Below are PBEsol values of effective hole mass and mean nearest-neighbour distance for 7 single layers that contain selenium, obtained with Quantum ESPRESSO.

```json
[
  {"crystal": "Zr2SeS3", "hole mass (mₑ)": 0.40, "mean nearest-neighbour distance (Å)": 2.562},
  {"crystal": "HfSeS", "hole mass (mₑ)": 0.20, "mean nearest-neighbour distance (Å)": 2.577},
  {"crystal": "NaSbTeSe", "hole mass (mₑ)": 0.10, "mean nearest-neighbour distance (Å)": 2.752},
  {"crystal": "WTeSe", "hole mass (mₑ)": 0.44, "mean nearest-neighbour distance (Å)": 2.595},
  {"crystal": "GaInTeSe", "hole mass (mₑ)": 0.19, "mean nearest-neighbour distance (Å)": 2.629},
  {"crystal": "HfSe2", "hole mass (mₑ)": 0.17, "mean nearest-neighbour distance (Å)": 2.683},
  {"crystal": "ZrSeS", "hole mass (mₑ)": 0.20, "mean nearest-neighbour distance (Å)": 2.606}
]
```

The mean nearest-neighbour distance ranges from 2.562 Å for Zr2SeS3 to 2.752 Å for NaSbTeSe. A larger effective hole mass tends to go with a smaller mean nearest-neighbour distance. Compared with Zr2SeS3, WTeSe has a larger effective hole mass, 0.44 mₑ against 0.40 mₑ, but a larger mean nearest-neighbour distance, 2.595 Å against 2.562 Å.